# Record of density of states near the Fermi level, density and formation energy for crystals of space group R-3m

Runs in the unnamed plane-wave code with HSE06 gave the density of states near the Fermi level, density and formation energy of the 7 crystals of space group R-3m listed in the table.

| crystal | DOS within 0.2 eV of the Fermi level (states/eV per atom) | density (g/cm³) | formation energy (eV/atom) |
|---|---|---|---|
| Pd5Pt3 | 1.40 | 15.565 | −0.0279 |
| V2GaC | 0.42 | 6.499 | −0.5591 |
| Ti4C3O | 0.28 | 5.073 | −1.4606 |
| Nb2AlN | 0.51 | 6.745 | −0.6773 |
| Ti2AlN | 0.30 | 4.359 | −1.2016 |
| CoPdO2 | 0.08 | 8.070 | −1.0933 |
| ScVN2 | 0.32 | 5.362 | −1.5422 |

At the top of the range for density stood Pd5Pt3 with 15.565 g/cm³, and at the bottom stood Ti2AlN with 4.359 g/cm³. A higher formation energy tended to go with a higher density in this table. One case ran the other way: V2GaC, with the higher formation energy (−0.5591 eV/atom against −1.0933 eV/atom for CoPdO2), had a density of 6.499 g/cm³, lower than the 8.070 g/cm³ of CoPdO2. The comparison of Ti2AlN with ScVN2 likewise gave an exception. With −1.2016 eV/atom, Ti2AlN had the higher formation energy (−1.5422 eV/atom for ScVN2), but its density (4.359 g/cm³) was lower than that of ScVN2 (5.362 g/cm³). For the 3 crystals that contain nitrogen, the mean density came to 5.489 g/cm³. For the remaining crystals it came to 8.802 g/cm³.